Calculated maximum atomic spin moments of crystals that contain ruthenium

In the following table I have gathered the maximum atomic spin moments of 11 crystals that contain ruthenium, which were obtained from LDA calculations carried out in GPAW. For the structures, I used geometries that had been relaxed earlier with PBE. The mean atomic mass in the table is not a result of the calculations, since it follows directly from the chemical formula.

| crystal | structure | max. spin moment of an atom (μB) | mean atomic mass (u) |
|---|---|---|---|
| RuH3 | R-3c | 0.0 | 26 |
| BaSrRu2O6 | Imm2 | 1.0 | 52 |
| SrCaRu2O6 | I-42m | 0.8 | 43 |
| Al4Co2NiCuRu4 | C2/m | 0.8 | 63 |
| Al7Co2Cu3Ru2 | P4mm | 0.0 | 50 |
| FeRu | Cmmm | 2.5 | 78 |
| Ba2ZrRuO6 | C2/m | 0.8 | 56 |
| BaSrZrRuO6 | Cm | 0.9 | 51 |
| K2RuBr3Cl3 | R3m | 1.4 | 58 |
| Co5Ru | P2/m | 1.6 | 66 |
| Ti2Al2Ni2CuRu | P4mm | 0.0 | 54 |

Taking only the 3 crystals that contain copper, the mean maximum atomic spin moment is 0.3 μB, while for the remaining crystals it is 1.1 μB. In most cases, the crystals with a larger maximum atomic spin moment are also the ones whose mean atomic mass is higher, so the two properties tend to rise together. BaSrRu2O6 does not follow this trend, however: its maximum atomic spin moment is larger than that of Al4Co2NiCuRu4 (1.0 μB against 0.8 μB), yet its mean atomic mass, 52 u, is lower than the 63 u of Al4Co2NiCuRu4.